# Density, Fermi velocity and formation energy for crystals of space group Cmmm that contain silver

Listed: 6 crystals of space group Cmmm that contain silver, with their density, Fermi velocity and formation energy from r2SCAN calculations in VASP.

\begin{tabular}{lrrr}
\hline
crystal & density (g/cm³) & mean Fermi velocity (×10⁵ m/s) & formation energy (eV/atom) \\
\hline
AgBi3 & 10.7 & 8.30 & 0.2783 \\
AgIr & 15.8 & 3.82 & 0.4021 \\
AgSn3 & 7.8 & 9.25 & 0.2396 \\
InAg2Sn & 8.8 & 11.97 & 0.0865 \\
AgW & 14.6 & 6.05 & 0.7222 \\
TaAg & 13.7 & 5.99 & 0.3841 \\
\hline
\end{tabular}

Density and Fermi velocity mostly run opposite: a higher density usually means a lower Fermi velocity. This does not hold for InAg2Sn and AgSn3. The density of InAg2Sn, 8.8 g/cm³, exceeds the 7.8 g/cm³ of AgSn3, but the Fermi velocity of InAg2Sn is higher: 11.97 ×10⁵ m/s against 9.25 ×10⁵ m/s. The Fermi velocity is highest for InAg2Sn (11.97 ×10⁵ m/s) and lowest for AgIr (3.82 ×10⁵ m/s).